Here are 12 oxygen vacancies. For each I give the gap between filled and empty levels, maximum shift of a host atom and outward shift of the neighbours as I calculated them at the PBEsol level with VASP 6.6.1.

```
crystal	crystal structure	defect	gap between filled and empty levels (eV)	max. shift of a host atom (Å)	mean outward shift of neighbours (Å)
Cu8SO3	P-42m	O vacancy (site 2 of 2), cell of 23 atoms	0.56	0.35	-0.3
ZrO2	P4_2/mnm	O vacancy, cell of 23 atoms	0.56	0.05	0.0
YNbO4	P2/c	O vacancy (3-fold site), cell of 23 atoms	0.57	0.21	-0.1
Ba2ZnWO6	Fm-3m	O vacancy, cell of 29 atoms	0.82	0.67	-0.3
ZnGa2O4	spinel	O vacancy, cell of 27 atoms	1.18	0.33	-0.1
GeO2	P4_2/mnm	O vacancy, cell of 23 atoms	1.32	0.11	-0.1
LaTaSi2O8	I-4m2	O vacancy (site 1 of 2), cell of 35 atoms	1.52	0.18	-0.1
MgZn3O4	Pm-3m	O vacancy (next to 6 Zn), cell of 31 atoms	1.57	0.08	-0.1
Mg2ZnO3	C2/m	O vacancy (next to 3 Mg and 3 Zn), −1% biaxial strain in the (11-20) plane, cell of 23 atoms	1.98	0.18	0.0
MgAlGaO4	Imma	O vacancy (next to 2 Al, 1 Ga and 1 Mg), cell of 27 atoms	2.25	0.39	-0.1
CdH2O2	–	O vacancy, sheet, cell of 34 atoms	2.44	1.24	-1.2
NaLiAl2O4	C2/m	O vacancy (6-fold site), cell of 31 atoms	3.31	0.11	0.0
```

There is a loose tendency for crystals with a larger maximum shift of a host atom to have a smaller outward shift of the neighbours. Compare the O vacancy in Mg2ZnO3 with the O vacancy in MgZn3O4. The maximum shift of a host atom of the O vacancy in Mg2ZnO3 is 0.18 Å, that of the O vacancy in MgZn3O4 0.08 Å, but the outward shift of the neighbours of the O vacancy in Mg2ZnO3, 0.0 Å, is larger than that of the O vacancy in MgZn3O4, -0.1 Å. Of all the crystals here, the O vacancy in CdH2O2 has the largest maximum shift of a host atom, 1.24 Å, and the O vacancy in ZrO2 the smallest maximum shift of a host atom, 0.05 Å.